The table lists the change in volume per atom, maximum gap near the Fermi level and distance to the site's neighbours of 9 point defects in crystals that contain titanium, calculated with r2SCAN in the unnamed code.

| crystal | crystal structure | defect | change in volume (%) | max. gap near the Fermi level (eV) | mean distance to neighbours (Å) |
|---|---|---|---|---|---|
| ThTi2O6 | C2/c | Mn-doped, cell of 36 atoms | -0.63 | 2.905 | 1.90 |
| ZrTi3O8 | Pm | Ta-doped, cell of 24 atoms | 3.27 | 3.518 | 1.93 |
| CaTiO3 | Pnma | 12.5% Ta | 1.34 | 2.966 | 1.97 |
| BaTiO3 | Amm2 | Zr-doped, cell of 40 atoms | 1.68 | 2.733 | 2.10 |
| Zr2HfTiO8 | I-42m | Nb-doped, cell of 60 atoms | -0.30 | 2.775 | 2.17 |
| Sr2TiO4 | I4/mmm | Se-doped, cell of 35 atoms | 6.47 | 1.882 | 2.40 |
| Sr3Ti2O7 | I4/mmm | Se-doped, cell of 48 atoms | 3.83 | 1.727 | 2.41 |
| TiO2 | I4_1/amd | Ge-doped, cell of 30 atoms | 5.98 | 1.844 | 2.51 |
| SrTiO3 | I4/mcm | Sc-doped, cell of 40 atoms | -1.51 | 2.667 | 2.67 |

The largest maximum gap near the Fermi level belongs to Ta-doped ZrTi3O8 (3.518 eV), the smallest to Se-doped Sr3Ti2O7 (1.727 eV). The table shows a tendency for the maximum gap near the Fermi level to decrease as the distance to the site's neighbours increases. The tendency does not hold between Sc-doped SrTiO3 and Se-doped Sr3Ti2O7: the distance to the site's neighbours is 2.67 Å for Sc-doped SrTiO3 and 2.41 Å for Se-doped Sr3Ti2O7, but the maximum gap near the Fermi level is 2.667 eV for Sc-doped SrTiO3 and 1.727 eV for Se-doped Sr3Ti2O7, so Sc-doped SrTiO3 has the larger maximum gap near the Fermi level. The 3 crystals that contain strontium have a mean maximum gap near the Fermi level of 2.092 eV, the others a mean of 2.790 eV.